The table lists the density, maximum zone-centre phonon frequency without LO shift and mean nearest-neighbour distance of 12 crystals that contain antimony, calculated with SevenNet-l3i5 in SevenNet 0.13.0.

| crystal | structure | density (g/cm³) | max. phonon at Γ, no LO shift (cm⁻¹) | mean nearest-neighbour distance (Å) |
|---|---|---|---|---|
| Li2TaSbO6 | P4/m | 5.94 | 831 | 2.065 |
| TaMoSb2O8 | I-4 | 6.83 | 800 | 1.977 |
| BiSbN2Cl2 | Cmmm | 6.10 | 731 | 2.315 |
| Al2BSb3 | I-4m2 | 4.58 | 425 | 2.525 |
| Au2PbSbP | Amm2 | 9.45 | 357 | 2.539 |
| TiAlSb2 | P-4m2 | 4.27 | 250 | 2.709 |
| YGeSbS4 | I-4m2 | 4.17 | 246 | 2.709 |
| Ti3Sn2Sb2 | C2/m | 6.58 | 234 | 2.815 |
| Ga3SbAs2 | P3m1 | 5.20 | 228 | 2.512 |
| SbAs | R3m | 6.06 | 191 | 2.754 |
| BiSbTe3 | Cc | 6.66 | 140 | 2.925 |
| Au8Sb3As | P4mm | 13.37 | 123 | 2.839 |

Of the crystals listed, Au8Sb3As has the highest density, at 13.37 g/cm³, and YGeSbS4 the lowest, at 4.17 g/cm³. No consistent tendency linking the density to the maximum zone-centre phonon frequency without LO shift is observed in the table. Nearly equal values of the density are found for BiSbN2Cl2 and SbAs (6.10 g/cm³, 6.06 g/cm³), but the maximum zone-centre phonon frequency without LO shift is clearly different (731 cm⁻¹ against 191 cm⁻¹).